For 9 crystals that contain tin, the minimum direct gap, volume per atom and formation energy were calculated with rSCAN using VASP 6.6.1, and the results are given below.

| crystal | structure | minimum direct gap (eV) | volume per atom (Å³) | formation energy (eV/atom) |
|---|---|---|---|---|
| Si2GeSnO8 | Immm | 3.297 | 9.2 | -2.322 |
| Ti2SnPb3O9 | Pm | 2.529 | 13.0 | -2.260 |
| Ba2TiSnO6 | Fm-3m | 3.398 | 13.4 | -2.994 |
| ZrSnPb2O6 | P4mm | 3.013 | 14.0 | -2.237 |
| Ba2ZrSnO6 | P4/mmm | 3.280 | 14.4 | -3.105 |
| Nb2SnPb3O9 | Pm | 2.418 | 15.5 | -2.094 |
| Sn3N4 | P6_3/m | 0.550 | 16.6 | 0.167 |
| Si4Ge5Sn | I-4 | 1.491 | 22.7 | 0.040 |
| GeSnSeS3 | P1 | 2.331 | 27.5 | -0.398 |

The formation energy ranges from -3.105 eV/atom for Ba2ZrSnO6 to 0.167 eV/atom for Sn3N4. Where the minimum direct gap is larger, the formation energy is usually lower. Against this tendency, Si2GeSnO8 combines a larger minimum direct gap than Ba2ZrSnO6 (3.297 eV against 3.280 eV) with a formation energy that is higher (-2.322 eV/atom against -3.105 eV/atom). A mean formation energy of -2.502 eV/atom holds for the 6 crystals that contain oxygen, and a mean of -0.064 eV/atom for all others.